Results for films that contain oxygen: mean nearest-neighbour distance, minimum direct gap and surface energy

Here we turn to 11 films that contain oxygen. Their mean nearest-neighbour distance, minimum direct gap and surface energy, as listed in the table, come from calculations with PBEsol performed in the unnamed code.

```
crystal        crystal structure    film  mean nearest-neighbour distance (Å)  minimum direct gap (eV)  surface energy (J/m²)
KClO3(11-20)                 R3m  14.3 Å                               1.7566                     5.16                   0.13
ZrTiO4(100)                I-4m2   3.9 Å                               1.8947                     3.94                   0.66
LaYO3(10-10)                 R32   3.5 Å                               2.1604                     3.45                   0.72
BiVO4(100)              I4_1/amd   7.3 Å                               1.7937                     3.05                   0.33
MoPbO4(001)               I4_1/a   9.0 Å                               1.8999                     2.61                   0.31
MgO(110)               rock salt  10.4 Å                               2.0513                     2.11                   2.33
LaSO(110)                   Cmce  13.4 Å                               2.2255                     1.76                   0.96
CaZnO2(11-20)               R-3m   6.4 Å                               2.0782                     1.54                   1.25
ZnO(110)                P4_2/mnm   9.8 Å                               1.8977                     1.12                   1.02
MgZnO2(11-20)               R-3m   6.0 Å                               1.9937                     0.90                   1.87
GaInO3(001)                 C2/m  11.8 Å                               1.8947                     0.64                   1.43
```

The table shows a general tendency for the surface energy to decrease with increasing minimum direct gap, even if individual crystals depart from it. The tendency is not without exceptions. Thus MgO(110) has a larger minimum direct gap than ZnO(110) (2.11 eV against 1.12 eV), yet its surface energy is higher: 2.33 J/m² compared with 1.02 J/m².

At the upper end of the minimum direct gap values stands KClO3(11-20) with 5.16 eV. The lower end is held by GaInO3(001), with 0.64 eV. Of the crystals listed, 3 contain zinc. Their mean minimum direct gap is 1.19 eV, against 2.84 eV for the remainder.